Films that contain oxygen compared by ionisation energy, electron affinity and band gap

For 10 films that contain oxygen we tabulate the ionisation energy, electron affinity and band gap. These are computed results, obtained with vdW-DF-cx using VASP. The crystal structures had been relaxed beforehand with a different method, PBE.

```
crystal       crystal structure    film  ionisation energy (eV)  electron affinity (eV)  band gap (eV)
MgTiO3(0001)                R-3  18.7 Å                   4.428                     2.4            2.1
Cu2O(111)                 Pn-3m  12.5 Å                   4.942                     4.5            0.4
MgPbO2(100)              P4/nmm   6.4 Å                   5.601                     3.5            2.1
ZnO(10-10)             wurtzite   5.7 Å                   5.983                     4.7            1.3
ZrO2(100)              P4_2/nmc   3.6 Å                   6.357                     2.8            3.6
In2O3(010)                 Pbcn  11.2 Å                   6.498                     6.2            0.2
HfTiO4(010)                  Pc  10.0 Å                   7.338                     4.4            2.9
AlPO4(001)                 P2_1   9.0 Å                   7.910                     4.2            3.8
SiO2(001)              P4_12_12  10.6 Å                   8.202                     4.6            3.6
SiGeO4(110)              C222_1   5.1 Å                   8.525                     4.4            4.1
```

There is a tendency, rather than a strict rule, for a larger band gap to accompany a higher ionisation energy. One case running against this is MgTiO3(0001), whose band gap (2.1 eV) exceeds that of In2O3(010) (0.2 eV) while its ionisation energy (4.428 eV) is lower than that of In2O3(010) (6.498 eV).